This entry recorded the lattice parameter c and volume per atom of 7 crystals of space group P4/mmm that contain arsenic. All values were calculated at the optB88-vdW level with SIESTA 5.4.2.

| crystal | c (Å) | volume per atom (Å³) |
|---|---|---|
| NaYAsBr | 6.058 | 25.3 |
| Mg4As2S | 5.306 | 22.5 |
| Li2PbAsN | 4.840 | 17.1 |
| Zn4As2S | 5.140 | 20.0 |
| NaAs | 4.499 | 20.8 |
| Cu4As2S | 4.937 | 17.5 |
| Hg4As2S | 5.528 | 24.5 |

NaYAsBr showed the largest lattice parameter c in the table (6.058 Å), while the smallest lattice parameter c, 4.499 Å, was found for NaAs. The crystals with the larger volume per atom generally also had the larger lattice parameter c. The tendency did not hold for NaAs and Cu4As2S. With a larger volume per atom (20.8 Å³ against 17.5 Å³), NaAs nevertheless had the smaller lattice parameter c of the two (4.499 Å against 4.937 Å).